The following values of volume per atom and density of states near the Fermi level for 16 crystals of space group P4/nmm are calculated, not measured. The calculations used HSE06 as implemented in the unnamed plane-wave code.

| crystal | volume per atom (Å³) | DOS within 0.2 eV of the Fermi level (states/eV per atom) |
|---|---|---|
| NiPdGe | 13.4 | 0.13 |
| NiRuGe | 13.1 | 0.16 |
| Cu2Sn | 16.0 | 0.25 |
| AlCu2 | 13.7 | 0.29 |
| HfTaSi | 17.8 | 0.31 |
| ZrCuGe2 | 16.5 | 0.34 |
| TiTa2N | 14.1 | 0.38 |
| TiMo2N | 12.6 | 0.38 |
| ZrPtGe2 | 17.2 | 0.41 |
| TaVGe | 15.1 | 0.43 |
| TiTaSi | 16.4 | 0.46 |
| TaVSi | 15.4 | 0.51 |
| TaWGe | 16.3 | 0.54 |
| PtRu | 14.2 | 0.57 |
| NiIrGe | 13.0 | 0.61 |
| Ti2Pd | 16.3 | 0.75 |

Within this set, the volume per atom and the density of states near the Fermi level vary largely independently of each other. Of the crystals listed, HfTaSi has the largest volume per atom (17.8 Å³) and TiMo2N the smallest (12.6 Å³).

The volume per atom of NiRuGe, 13.1 Å³, is close to that of NiIrGe, 13.0 Å³. Their density of states near the Fermi level, however, is quite different, at 0.16 states/eV per atom and 0.61 states/eV per atom. The 3 crystals that contain nickel have a mean volume per atom of 13.2 Å³. For the remainder the mean is 15.5 Å³.